We calculated defect formation energy and density of states near the Fermi level for 18 point defects in crystals that contain boron with r2SCAN in VASP, and the results are collected in the table below.

\begin{tabular}{lrrrr}
\hline
crystal & crystal structure & defect & defect formation energy (eV) & DOS within 0.4 eV of the Fermi level (states/eV per atom) \\
\hline
Ta2BP & R-3m & C interstitial, cell of 29 atoms & 2.94 & 0.331 \\
YSc3B8 & P6/mmm & C interstitial, cell of 25 atoms & 2.45 & 0.266 \\
ThRu3B2 & P6/mmm & Ru vacancy, cell of 35 atoms & 2.36 & 0.596 \\
OsB2 & Pmmn & B vacancy, cell of 23 atoms & 0.95 & 0.174 \\
YNi2B2C & I4/mmm & Y vacancy, cell of 29 atoms & 4.68 & 0.319 \\
ThTiB4 & Cmmm & Ti vacancy, cell of 23 atoms & 4.01 & 0.314 \\
NbB2 & P6/mmm & C interstitial, cell of 25 atoms & 6.42 & 0.282 \\
VB2 & P6/mmm & C interstitial, cell of 25 atoms & 6.13 & 0.343 \\
CrB & Cmcm & Cr-on-B antisite, cell of 24 atoms & 4.06 & 0.625 \\
HfB2 & P6/mmm & N interstitial, cell of 55 atoms & 3.82 & 0.113 \\
Ta3V3B4 & P2/m & Ta vacancy (12-fold site), cell of 29 atoms & 3.52 & 0.424 \\
Ta2VB6 & R-3m & B interstitial, cell of 37 atoms & 5.76 & 0.365 \\
Mo3B2 & P4/mbm & H interstitial, cell of 31 atoms & 1.02 & 0.482 \\
YRu3B2 & P6/mmm & B vacancy, cell of 35 atoms & 2.35 & 0.707 \\
RuReB4 & P-6m2 & Ru vacancy, cell of 23 atoms & 4.09 & 0.254 \\
WB & I4\_1/amd & O interstitial, cell of 33 atoms & 2.49 & 0.285 \\
Ga3BAs4 & P3m1 & As vacancy (site 3 of 4), cell of 31 atoms & 3.14 & 0.088 \\
TaB2 & P6/mmm & O interstitial, cell of 25 atoms & 2.42 & 0.265 \\
\hline
\end{tabular}

The C interstitial in NbB2 comes out on top for defect formation energy with 6.42 eV, while the B vacancy in OsB2 sits at the bottom with 0.95 eV. Knowing the defect formation energy of a crystal here tells you little about its density of states near the Fermi level. All defects here are neutral. Energies refer to atoms exchanged with the pure elements.